Table of work function and surface energy for films with (001) faces that contain phosphorus

The work function and surface energy shown for these 11 films with (001) faces that contain phosphorus come from PBEsol calculations run in VASP.

| crystal | crystal structure | film | work function (eV) | surface energy (J/m²) |
|---|---|---|---|---|
| CoWP(001) | Pnma | 13.4 Å | 4.411 | 2.8 |
| CoP(001) | Pnma | 10.9 Å | 5.072 | 1.8 |
| PtP2(001) | Pa-3 | 8.6 Å | 5.284 | 1.7 |
| RuP4(001) | P-1 | 4.7 Å | 4.909 | 1.6 |
| CuP2(001) | P2_1/c | 6.8 Å | 5.257 | 1.4 |
| MoP4(001) | C2/c | 5.4 Å | 5.045 | 1.2 |
| Ga2AsP(001) | C2/m | 13.4 Å | 4.480 | 1.0 |
| ScP(001) | rock salt | 10.5 Å | 4.447 | 0.9 |
| YP(001) | rock salt | 16.8 Å | 4.191 | 0.8 |
| Hg2P3Cl(001) | C2/c | 15.0 Å | 5.349 | 0.8 |
| GaP(001) | rock salt | 5.1 Å | 5.306 | 0.5 |

The surface energy and the work function vary here without a clear connection. The surface energy ranges from 0.5 J/m² for GaP(001) to 2.8 J/m² for CoWP(001).